### Calculated band gap, transverse speed of sound and elastic constant C33 of crystals that contain sulfur

The following table holds calculated values. It gives the band gap, transverse speed of sound and elastic constant C33 for 9 crystals that contain sulfur. The calculations used PBEsol in VASP.

```
crystal,band gap (eV),transverse speed of sound (km/s),C33 (GPa)
ZnCd2S3 (P3m1),1.1,2.103,115.5
LiTiS2 (R-3m),0.0,3.872,111.7
Cd2SnS3 (P-3m1),0.0,2.317,106.3
Ca4PdS6 (R-3c),0.7,2.605,90.7
Cd2Hg2SeS3 (P3m1),0.0,1.571,90.1
SnPbSeS (R3m),0.7,2.147,82.6
Mg3Cd3Se5S (P3m1),1.2,1.849,77.6
Mg3CdTeS3 (P3m1),0.9,2.142,76.5
InAgS2 (I-42d),0.3,1.805,75.1
```

The elastic constant C33 is almost equal for Mg3CdTeS3 (76.5 GPa) and InAgS2 (75.1 GPa). The band gap is not. It is 0.9 eV for Mg3CdTeS3 and 0.3 eV for InAgS2. Sorting these crystals by elastic constant C33 gives no clear pattern in the band gap. Not every crystal here has necessarily been made. The calculations cannot tell us which ones can be. Some exist only on paper.